## Table of distance to the site's neighbours, maximum gap near the Fermi level and substitution energy for point defects in crystals that contain silicon

This table summarises the distance to the site's neighbours, maximum gap near the Fermi level and substitution energy of 17 point defects in crystals that contain silicon. Each value comes from an r2SCAN+rVV10 calculation run in the unnamed code.

<table>
<tr><th>crystal</th><th>crystal structure</th><th>defect</th><th>mean distance to neighbours (Å)</th><th>max. gap near the Fermi level (eV)</th><th>substitution energy (eV)</th></tr>
<tr><td>SiN2</td><td>Pa-3</td><td>Zn-doped, cell of 48 atoms</td><td>2.002</td><td>4.60</td><td>5.630</td></tr>
<tr><td>SiO2</td><td>P4_2/mnm</td><td>N-doped, cell of 24 atoms</td><td>1.805</td><td>4.59</td><td>4.697</td></tr>
<tr><td>Ca2SiO4</td><td>I4/mmm</td><td>Se-doped, cell of 35 atoms</td><td>2.300</td><td>4.50</td><td>8.245</td></tr>
<tr><td>Si2N2O</td><td>Cmc2_1</td><td>Cd-doped, cell of 40 atoms</td><td>2.118</td><td>4.34</td><td>9.139</td></tr>
<tr><td>In2Si2O7</td><td>C2/m</td><td>Ge-doped, cell of 33 atoms</td><td>2.106</td><td>2.26</td><td>2.749</td></tr>
<tr><td>MgCu2SiS4</td><td>Pmn2_1</td><td>Ge-doped, cell of 32 atoms</td><td>2.233</td><td>1.78</td><td>1.003</td></tr>
<tr><td>SiS2</td><td>CdI2 type</td><td>Br-doped, cell of 54 atoms</td><td>2.627</td><td>1.63</td><td>0.673</td></tr>
<tr><td>CdSiN2</td><td>Pna2_1</td><td>P-doped, cell of 32 atoms</td><td>2.157</td><td>1.43</td><td>2.386</td></tr>
<tr><td>SiC</td><td>P6_3mc</td><td>W-doped, cell of 32 atoms</td><td>2.023</td><td>1.36</td><td>4.752</td></tr>
<tr><td>Cd2Si2As3P</td><td>C2</td><td>Se-doped, cell of 32 atoms</td><td>2.590</td><td>1.06</td><td>0.776</td></tr>
<tr><td>CdSiP2</td><td>I-42d</td><td>Ni-doped, cell of 32 atoms</td><td>2.175</td><td>0.93</td><td>2.039</td></tr>
<tr><td>ZnAg2SiO4</td><td>Pc</td><td>Cd-doped, cell of 32 atoms</td><td>2.155</td><td>0.81</td><td>1.036</td></tr>
<tr><td>CuSiO3</td><td>Pmma</td><td>Fe-doped, cell of 40 atoms</td><td>1.950</td><td>0.79</td><td>-0.774</td></tr>
<tr><td>SiBi4Te7</td><td>P-3m1</td><td>Sb-doped, cell of 48 atoms</td><td>3.130</td><td>0.72</td><td>0.303</td></tr>
<tr><td>Si2Ge</td><td>P3m1</td><td>P-doped, cell of 54 atoms</td><td>2.358</td><td>0.64</td><td>0.365</td></tr>
<tr><td>Si2Ge3Sn</td><td>Cm</td><td>Sb-doped, cell of 36 atoms</td><td>2.608</td><td>0.44</td><td>0.943</td></tr>
<tr><td>Si9Sn</td><td>R3m</td><td>Sb-doped, cell of 40 atoms</td><td>2.555</td><td>0.37</td><td>0.396</td></tr>
</table>

On the whole, the substitution energy tends to rise with the maximum gap near the Fermi level. Compare Br-doped SiS2 with Ni-doped CdSiP2: the former has the larger maximum gap near the Fermi level, at 1.63 eV against 0.93 eV, but its substitution energy of 0.673 eV is lower than the 2.039 eV of Ni-doped CdSiP2. A second departure from the trend is found for Ge-doped MgCu2SiS4 and W-doped SiC. Although the maximum gap near the Fermi level of Ge-doped MgCu2SiS4 is larger (1.78 eV compared with 1.36 eV), its substitution energy is lower, at 1.003 eV against 4.752 eV for W-doped SiC. Each defect is neutral, and its energy assumes that atoms are exchanged with the pure elements.